**Data set: minimum direct gap and density of crystals of space group P-3m1**

This data set lists the minimum direct gap and density of 17 crystals of space group P-3m1, all calculated with PBEsol in GPAW.

\begin{tabular}{lrr}
\hline
crystal & minimum direct gap (eV) & density (g/cm³) \\
\hline
Cs2TiF6 & 5.04 & 4.36 \\
MgBe2N2 & 4.96 & 3.05 \\
Tl2SnF6 & 4.10 & 7.12 \\
La2O3 & 3.87 & 6.76 \\
ScAl2GaO6 & 3.27 & 4.38 \\
Y2SO2 & 3.23 & 5.04 \\
Sr3SO2 & 2.63 & 4.57 \\
KAgI2 & 2.28 & 4.93 \\
KAgBr2 & 2.22 & 4.53 \\
CaMg2N2 & 2.13 & 2.97 \\
SnSiO4 & 1.95 & 2.64 \\
BaCa2As2 & 1.40 & 3.80 \\
K2AuCl3 & 1.35 & 4.05 \\
CaBe2As2 & 1.34 & 3.98 \\
Ce2TiO6 & 1.14 & 6.62 \\
LiSbS2 & 1.07 & 3.99 \\
Sr2NiPtO6 & 1.07 & 6.77 \\
\hline
\end{tabular}

Among the crystals listed, the highest density belongs to Tl2SnF6 (7.12 g/cm³) and the lowest density to SnSiO4 (2.64 g/cm³). In this table, the density and the minimum direct gap show no clear relation to each other. For the 3 crystals that contain calcium, the mean density comes to 3.58 g/cm³, against 4.92 g/cm³ for the other entries.